### Band gap, ionisation energy and surface energy of films with (001) faces

Each of the 10 films with (001) faces in the table was calculated with PBE in SIESTA, and the columns give the band gap, ionisation energy and surface energy that came out.

```
crystal       crystal structure    film  band gap (eV)  ionisation energy (eV)  surface energy (J/m²)
BaI2(001)                  Pnma  21.7 Å           3.85                     5.7                  0.143
HfSiO4(001)              P2_1/c   7.5 Å           3.23                     5.6                  1.185
Al2O3(001)                 C2/m  22.0 Å           2.81                     6.6                  1.762
MgTi2O5(001)               Cmcm   5.1 Å           2.68                     5.7                  1.242
TaAlO4(001)                P2/c   4.9 Å           2.67                     6.7                  1.351
SiGeO4(001)                P2_1  21.4 Å           2.54                     8.0                  1.413
SiO2(001)                rutile  12.1 Å           2.24                     6.7                  2.802
Mg2ZnO3(001)               Immm  18.1 Å           1.56                     4.1                  2.224
MgZnO2(001)            I4_1/amd   8.6 Å           1.51                     4.6                  0.890
GeSnO4(001)              P2_1/c   7.7 Å           1.01                     7.0                  1.231
```

BaI2(001) has the largest band gap in the table, at 3.85 eV, and GeSnO4(001) has the smallest band gap, at 1.01 eV. Knowing the band gap of a crystal in this table tells you little about its surface energy.